## Crystals of space group Amm2 and their density of states near the Fermi level, density and volume per atom

Calculations with PBEsol in VASP 6.6.1 provide the density of states near the Fermi level, density and volume per atom of 9 crystals of space group Amm2, which are given in the table below.

```json
[
  {"crystal": "Zr3Ru2WSi3", "DOS within 0.2 eV of the Fermi level (states/eV per atom)": 0.38, "density (g/cm³)": 8.7, "volume per atom (Å³)": 15.8},
  {"crystal": "Al5Ag3", "DOS within 0.2 eV of the Fermi level (states/eV per atom)": 0.34, "density (g/cm³)": 5.9, "volume per atom (Å³)": 16.2},
  {"crystal": "La2NiSi6", "DOS within 0.2 eV of the Fermi level (states/eV per atom)": 0.35, "density (g/cm³)": 4.9, "volume per atom (Å³)": 19.0},
  {"crystal": "LiAuCl2", "DOS within 0.2 eV of the Fermi level (states/eV per atom)": 0.16, "density (g/cm³)": 5.7, "volume per atom (Å³)": 20.1},
  {"crystal": "Pd5PtSi3", "DOS within 0.2 eV of the Fermi level (states/eV per atom)": 0.19, "density (g/cm³)": 10.7, "volume per atom (Å³)": 14.0},
  {"crystal": "Ta2VRu3Si3", "DOS within 0.2 eV of the Fermi level (states/eV per atom)": 0.76, "density (g/cm³)": 10.5, "volume per atom (Å³)": 14.1},
  {"crystal": "Al3NiPtMo", "DOS within 0.2 eV of the Fermi level (states/eV per atom)": 0.69, "density (g/cm³)": 8.7, "volume per atom (Å³)": 13.7},
  {"crystal": "Ge7Sn", "DOS within 0.2 eV of the Fermi level (states/eV per atom)": 0.05, "density (g/cm³)": 5.4, "volume per atom (Å³)": 24.3},
  {"crystal": "Ni3Ir2RuSi3", "DOS within 0.2 eV of the Fermi level (states/eV per atom)": 0.50, "density (g/cm³)": 11.5, "volume per atom (Å³)": 11.9}
]
```

Ge7Sn shows the largest volume per atom in the table (24.3 Å³), while the smallest belongs to Ni3Ir2RuSi3 (11.9 Å³). The volume per atom and the density tend to move in opposite directions: where the volume per atom is larger, the density is usually lower.

Ta2VRu3Si3 and Al3NiPtMo form an exception: with volume per atom values of 14.1 Å³ and 13.7 Å³, the density of Ta2VRu3Si3 (10.5 g/cm³) is higher than that of Al3NiPtMo (8.7 g/cm³). The higher density of Ta2VRu3Si3 despite its larger volume per atom is explained by its higher mean atomic mass, 88.9 u compared with 71.8 u for Al3NiPtMo. A mean volume per atom of 13.9 Å³ is found for the 3 crystals that contain ruthenium, compared with 17.9 Å³ for the rest. Calculations of this kind do not show whether all of these crystals can be made, and some of them exist only on paper.